The table below lists the calculated transverse speed of sound, shear modulus and longitudinal speed of sound of 12 crystals that contain silicon, obtained with PET-OMat-S in UPET 0.3.1.

```
crystal,transverse speed of sound (km/s),shear modulus (GPa),longitudinal speed of sound (km/s)
Ti2VSiC4 (P3m1),4.10,64.2,8.26
FeRuSi4 (Pmma),4.10,92.2,7.31
Hf2SiSnO8 (Imm2),3.58,97.6,6.61
Si5Ge3Sn3C5 (R3m),3.60,62.7,6.20
SiGe (Pmma),3.70,52.2,6.10
Co3Pd2RuSi3 (Amm2),3.02,77.2,5.98
ZrNb2IrSi4 (Pm),2.89,64.3,5.78
NiPdSi2 (Pmn2_1),2.87,55.6,5.76
CoIr2RuSi8 (P2/m),2.56,46.8,5.67
Si3GeSn2 (P3m1),2.27,22.1,4.41
ZnCuAgSiTe4 (I-4),1.88,19.6,3.61
K2SiF6 (Fm-3m),1.83,8.7,3.49
```

The longitudinal speed of sound and the shear modulus tend to rise together, with a higher longitudinal speed of sound generally accompanied by a higher shear modulus. Ti2VSiC4 does not fit this tendency: its longitudinal speed of sound is higher than that of Hf2SiSnO8 (8.26 km/s against 6.61 km/s), yet its shear modulus is lower (64.2 GPa against 97.6 GPa).